### A comparison of density and mean nearest-neighbour distance across crystals of space group Cm

Calculations with MACE-MPA-0+D3(BJ), performed in MACE 0.3.16, provide the density and mean nearest-neighbour distance of the 8 crystals of space group Cm gathered in the following table. The mean atomic mass is not a result of the calculations but follows directly from the chemical formula.

| crystal | density (g/cm³) | mean atomic mass (u) | mean nearest-neighbour distance (Å) |
|---|---|---|---|
| Y2SiGeO7 | 4.3 | 36 | 1.7900 |
| ScGaN2 | 4.7 | 36 | 1.9851 |
| Mg2Be4P3N | 2.6 | 19 | 2.0517 |
| Hf2N2O | 11.4 | 80 | 2.1051 |
| MnCdS2 | 4.1 | 58 | 2.4269 |
| Mo4Se7S | 6.7 | 81 | 2.4914 |
| Hf4Se5S3 | 7.3 | 100 | 2.5804 |
| GaIn3Te2SeS | 5.3 | 98 | 2.6414 |

A higher mean atomic mass generally goes along with a larger mean nearest-neighbour distance in this set. Among the departures from this tendency is Y2SiGeO7. Its mean atomic mass of 36 u exceeds the 19 u of Mg2Be4P3N, whereas its mean nearest-neighbour distance (1.7900 Å) is smaller than the 2.0517 Å found for Mg2Be4P3N. Among these crystals, GaIn3Te2SeS has the largest mean nearest-neighbour distance, at 2.6414 Å, while Y2SiGeO7 has the smallest, at 1.7900 Å.